Collected here are the minimum direct gap and density of 16 crystals that contain selenium, as obtained from WC calculations in GPAW 26.7.0.

```
crystal	minimum direct gap (eV)	density (g/cm³)
Li2AgPSe4 (I-42m)	1.46	4.3
CdSnSe2 (P-4m2)	0.59	5.0
Pb2TeSe (P3m1)	0.79	6.7
Ca3SeS2 (P-3m1)	2.75	3.1
CdSe (wurtzite)	0.51	5.7
Cd2TeSe (P3m1)	0.15	5.8
Pb3TeSeS (P3m1)	0.30	8.2
Cd6SeS5 (P3m1)	0.65	5.0
LiAlSe2 (I-42d)	2.90	3.4
GeSe2 (I-42d)	1.54	4.8
Ba3SeS2 (P-3m1)	2.02	4.6
Sc3AgAs2Se2 (P-4m2)	1.35	4.2
Bi2SeO2 (I4/mmm)	1.44	9.6
Li2HfPbSe4 (Pmm2)	0.56	6.5
Sr3SeS2 (P-3m1)	2.65	4.1
La2SeO2 (P-3m1)	2.47	6.4
```

- Where the minimum direct gap is larger, the density is mostly lower.
- Compared with CdSe, Bi2SeO2 has the larger minimum direct gap (1.44 eV against 0.51 eV). Even so, its density is higher: 9.6 g/cm³ against 5.7 g/cm³.
- In the comparison of La2SeO2 with Sc3AgAs2Se2, the tendency is broken once more. Here La2SeO2 has the larger minimum direct gap of the two, at 2.47 eV against 1.35 eV, whereas its density of 6.4 g/cm³ is higher than the 4.2 g/cm³ of Sc3AgAs2Se2.
- Averaged over the 4 crystals that contain cadmium, the minimum direct gap is 0.47 eV. For the remaining crystals the mean is 1.69 eV.